### Calculated density, mean nearest-neighbour distance and maximum atomic spin moment for crystals that contain platinum

The table lists the density, mean nearest-neighbour distance and maximum atomic spin moment of 13 crystals that contain platinum, calculated with r2SCAN in the unnamed code. The column of mean atomic mass is determined by the formula, not by the calculations.

```
crystal	structure	density (g/cm³)	mean nearest-neighbour distance (Å)	mean atomic mass (u)	max. spin moment of an atom (μB)
CoPt3	Cu3Au type	18.452	2.7367	161	2.3
CoNiPt4	P4/nmm	17.839	2.6119	150	2.2
CoPt2	I4/mmm	17.726	2.6275	150	2.2
NiAu2Pt	P-6m2	17.421	2.7061	162	0.8
Fe2PdPt5	I4/mmm	16.911	2.7455	149	3.6
Al2NiPt5	I4/mmm	15.891	2.7042	136	0.8
MnPt	P4/mmm	14.056	2.7175	125	4.0
CrPd3Pt	Cm	12.652	2.7338	113	3.4
Co3PtRh2	Cm	12.461	2.5403	96	2.2
DyPtBi	half-Heusler	12.424	2.9080	189	4.9
MnFe2Ni12Pt	R-3m	9.854	2.4959	67	3.5
Ti2VPt	Heusler	9.338	2.7025	85	1.6
Co2PtO4	Imma	8.076	1.9931	54	2.6
```

The density spans from 8.076 g/cm³ for Co2PtO4 to 18.452 g/cm³ for CoPt3. A higher mean atomic mass is, in most cases, accompanied by a higher density. DyPtBi departs from this trend. Its mean atomic mass is higher than that of Fe2PdPt5 (189 u against 149 u), yet its density is lower (12.424 g/cm³ against 16.911 g/cm³). Despite its heavier atoms, DyPtBi has the lower density. Its volume per atom is 25.24 Å³, compared with 14.65 Å³ for Fe2PdPt5.